### Minimum direct gap, ionisation energy and electron affinity of sheets that contain oxygen

For 12 sheets that contain oxygen, the table gives the minimum direct gap, ionisation energy and electron affinity as calculated with HSE06@PBE using GPAW. Before these calculations, the structures had been relaxed with PBE+D3(BJ).

```
crystal           form  minimum direct gap (eV)  ionisation energy (eV)  electron affinity (eV)
Ge2CO2    single layer                    3.055                     8.5                    5.43
AgNO2         5 layers                    3.020                     7.6                    5.13
PtO2          2 layers                    3.585                     8.1                    5.08
InBrO         2 layers                    3.272                     8.0                    4.69
Si2CO2        2 layers                    4.057                     7.9                    3.98
TeO2          2 layers                    3.401                     6.6                    3.24
SnO           3 layers                    2.870                     5.6                    3.12
HfO2          2 layers                    6.773                     9.1                    2.55
CaCdH4O4      2 layers                    4.432                     5.9                    1.53
Li4I2O        3 layers                    5.665                     6.7                    1.31
CaH2O2        2 layers                    5.347                     6.2                    0.90
Mg4H2O5   single layer                    4.158                     5.0                    0.83
```

The highest ionisation energy is found for HfO2 and the lowest for Mg4H2O5, with 9.1 eV and 5.0 eV. In most cases, a crystal with a larger electron affinity also has a higher ionisation energy. AgNO2 has a larger electron affinity than HfO2 (5.13 eV against 2.55 eV). Its ionisation energy, at 7.6 eV, is nevertheless lower than the 9.1 eV of HfO2. Crystals that contain hydrogen, 3 in number, average 5.7 eV in ionisation energy. The remaining ones average 7.6 eV.